Crystals of space group P4/mmm that contain oxygen: volume per atom and density

Listed are 12 crystals of space group P4/mmm that contain oxygen with their volume per atom and density, as calculated with PBE in VASP. Unlike the other columns, the mean atomic mass comes from the formula alone.

| crystal | volume per atom (Å³) | mean atomic mass (u) | density (g/cm³) |
|---|---|---|---|
| Mg5CdO6 | 10.47 | 27.5 | 4.36 |
| Li3ZrO | 18.28 | 25.6 | 2.33 |
| Mg3O2 | 15.83 | 21.0 | 2.20 |
| AlCd2O | 18.54 | 67.0 | 6.00 |
| Ga2SnO2 | 15.66 | 58.0 | 6.15 |
| InCu3O3 | 15.00 | 50.5 | 5.59 |
| Mg5O | 34.60 | 22.9 | 1.10 |
| La3YO2 | 22.35 | 89.6 | 6.66 |
| LaSiO | 22.19 | 61.0 | 4.57 |
| La2TaO2 | 28.27 | 98.2 | 5.77 |
| LuIn2BrO2 | 20.85 | 86.1 | 6.86 |
| Zr3SiO | 18.69 | 63.6 | 5.65 |

LuIn2BrO2 has the highest density in the table, 6.86 g/cm³. The lowest density, 1.10 g/cm³, belongs to Mg5O. The mean atomic mass and the density largely follow each other: a higher mean atomic mass usually comes with a higher density. An exception: the mean atomic mass of La2TaO2 is higher than that of Ga2SnO2 (98.2 u against 58.0 u), whereas its density is lower (5.77 g/cm³ against 6.15 g/cm³). Although its atoms are heavier, La2TaO2 is the less dense of the two because they take up more room, 28.27 Å³ per atom against 15.66 Å³ for Ga2SnO2. Separating the 3 crystals that contain magnesium gives a mean density of 2.55 g/cm³ for them and 5.51 g/cm³ for the rest.